# Results for films that contain germanium: work function and density of states near the Fermi level

The table below lists the work function and density of states near the Fermi level of 10 films that contain germanium, calculated with PBE in SIESTA. Before these calculations, all structures had been relaxed with LDA.

| crystal | crystal structure | film | work function (eV) | DOS within 0.2 eV of the Fermi level (states/eV per atom) |
|---|---|---|---|---|
| W3Si4Ge2(010) | C2/m | 4.6 Å | 4.59 | 0.572 |
| Ni2SiGe(010) | Pmc2_1 | 5.6 Å | 4.21 | 0.641 |
| HfGe2(001) | Cmcm | 3.7 Å | 4.14 | 0.743 |
| Ti2Ni2SiGe(100) | Pmn2_1 | 7.3 Å | 4.14 | 0.961 |
| CaZnBeGe2(100) | P4/nmm | 6.1 Å | 3.97 | 0.427 |
| TiSiGe(010) | Fdd2 | 4.3 Å | 3.89 | 0.746 |
| ZrTiSi3Ge(100) | C2 | 4.3 Å | 3.83 | 0.488 |
| TiGe2(100) | Fddd | 7.4 Å | 3.82 | 0.808 |
| CaGe(001) | Cmcm | 7.9 Å | 3.16 | 0.444 |
| Hf10Si3Ge2(101) | – | 10 Å, Ge at the surface | 3.15 | 0.597 |

Of the crystals listed, W3Si4Ge2(010) has the largest work function (4.59 eV) and Hf10Si3Ge2(101) the smallest (3.15 eV). Within this set, knowing the density of states near the Fermi level of a crystal says little about its work function.